This file holds density and volume per atom for 18 crystals of the CsCl type that contain gold. The values come from r2SCAN calculations run in VASP. The mean atomic mass is not a calculated result. It follows from the formula.

```json
[
  {"crystal": "AuMo", "density (g/cm³)": 14.63, "volume per atom (Å³)": 16.6, "mean atomic mass (u)": 146.46},
  {"crystal": "KAu", "density (g/cm³)": 6.47, "volume per atom (Å³)": 30.3, "mean atomic mass (u)": 118.03},
  {"crystal": "LuAu", "density (g/cm³)": 14.28, "volume per atom (Å³)": 21.6, "mean atomic mass (u)": 185.97},
  {"crystal": "AuSn", "density (g/cm³)": 12.09, "volume per atom (Å³)": 21.7, "mean atomic mass (u)": 157.84},
  {"crystal": "MgAu", "density (g/cm³)": 10.54, "volume per atom (Å³)": 17.4, "mean atomic mass (u)": 110.64},
  {"crystal": "TiAu", "density (g/cm³)": 11.75, "volume per atom (Å³)": 17.3, "mean atomic mass (u)": 122.42},
  {"crystal": "AuW", "density (g/cm³)": 19.05, "volume per atom (Å³)": 16.6, "mean atomic mass (u)": 190.41},
  {"crystal": "MnAu", "density (g/cm³)": 12.65, "volume per atom (Å³)": 16.5, "mean atomic mass (u)": 125.95},
  {"crystal": "NaAu", "density (g/cm³)": 8.82, "volume per atom (Å³)": 20.7, "mean atomic mass (u)": 109.98},
  {"crystal": "AuPt", "density (g/cm³)": 19.78, "volume per atom (Å³)": 16.5, "mean atomic mass (u)": 196.03},
  {"crystal": "HfAu", "density (g/cm³)": 16.21, "volume per atom (Å³)": 19.2, "mean atomic mass (u)": 187.73},
  {"crystal": "LiAu", "density (g/cm³)": 11.54, "volume per atom (Å³)": 14.7, "mean atomic mass (u)": 101.95},
  {"crystal": "BeAu", "density (g/cm³)": 13.39, "volume per atom (Å³)": 12.8, "mean atomic mass (u)": 102.99},
  {"crystal": "AgAu", "density (g/cm³)": 14.37, "volume per atom (Å³)": 17.6, "mean atomic mass (u)": 152.42},
  {"crystal": "CuAu", "density (g/cm³)": 14.89, "volume per atom (Å³)": 14.5, "mean atomic mass (u)": 130.26},
  {"crystal": "ScAu", "density (g/cm³)": 10.34, "volume per atom (Å³)": 19.4, "mean atomic mass (u)": 120.96},
  {"crystal": "InAu", "density (g/cm³)": 12.46, "volume per atom (Å³)": 20.8, "mean atomic mass (u)": 155.89},
  {"crystal": "NiAu", "density (g/cm³)": 15.25, "volume per atom (Å³)": 13.9, "mean atomic mass (u)": 127.83}
]
```

Among these crystals, the density of AuPt is highest, at 19.78 g/cm³. The density of KAu is lowest, at 6.47 g/cm³. The table shows a trend. Where the mean atomic mass is higher, the density is mostly higher. The trend does not hold for AuSn and NiAu. Mean atomic mass: 157.84 u for AuSn, 127.83 u for NiAu. Density: 12.09 g/cm³ for AuSn, 15.25 g/cm³ for NiAu. So AuSn has the higher mean atomic mass, but its density is lower. Density is mean atomic mass divided by volume per atom. AuSn has the heavier atoms. But its volume per atom is 21.7 Å³, while that of NiAu is 13.9 Å³. The extra room makes AuSn the less dense crystal. Replacing one element by the next one down its group lowers the density each time: LiAu 11.54 g/cm³, NaAu 8.82 g/cm³, KAu 6.47 g/cm³.